Work function and density of states near the Fermi level across a set of films that contain titanium

Calculations with PBE in CP2K 2026.2 provide the work function and density of states near the Fermi level of the 13 films that contain titanium gathered in the table below. The crystal structures used here had been relaxed beforehand with PBEsol.

| crystal | crystal structure | film | work function (eV) | DOS within 0.2 eV of the Fermi level (states/eV per atom) |
|---|---|---|---|---|
| HfTi2CN2(110) | I4/mmm | 4.4 Å | 2.7 | 0.46 |
| Ti2Nb3CN4(010) | Immm | 8.6 Å | 3.1 | 0.38 |
| HfTiCN(11-20) | R3m | 9.4 Å | 3.3 | 0.40 |
| TiNbAlC(11-20) | P-6m2 | 7.6 Å | 3.4 | 0.58 |
| HfTiSi2(010) | P2_1/m | 9.2 Å | 3.8 | 0.47 |
| ZrTiSi2(100) | Pmn2_1 | 5.5 Å | 4.0 | 0.54 |
| TiWC2(11-20) | R-3m | 4.6 Å | 4.3 | 0.50 |
| TiNiGe2(100) | Pmn2_1 | 7.8 Å | 4.3 | 0.60 |
| Ti2NbW3C6(010) | C2/m | 9.2 Å | 4.3 | 0.42 |
| TiTaC2(10-10) | R-3m | 5.4 Å | 4.3 | 0.64 |
| TiTaAl4(010) | Amm2 | 5.8 Å | 4.3 | 0.61 |
| TiMoN2(10-10) | P-3m1 | 7.4 Å | 4.3 | 0.58 |
| TiW3(010) | Cmmm | 6.7 Å | 4.8 | 1.12 |

Comparing the work function with the density of states near the Fermi level, one finds that the two mostly rise together, a larger work function going with a higher density of states near the Fermi level in most of the table. A departure from this tendency is seen for Ti2NbW3C6(010) and TiNbAlC(11-20). Of the two, Ti2NbW3C6(010) has the larger work function, 4.3 eV compared with 3.4 eV, whereas its density of states near the Fermi level, 0.42 states/eV per atom, is lower than the 0.58 states/eV per atom of TiNbAlC(11-20). Among these crystals the density of states near the Fermi level is highest for TiW3(010), at 1.12 states/eV per atom, and lowest for Ti2Nb3CN4(010), at 0.38 states/eV per atom.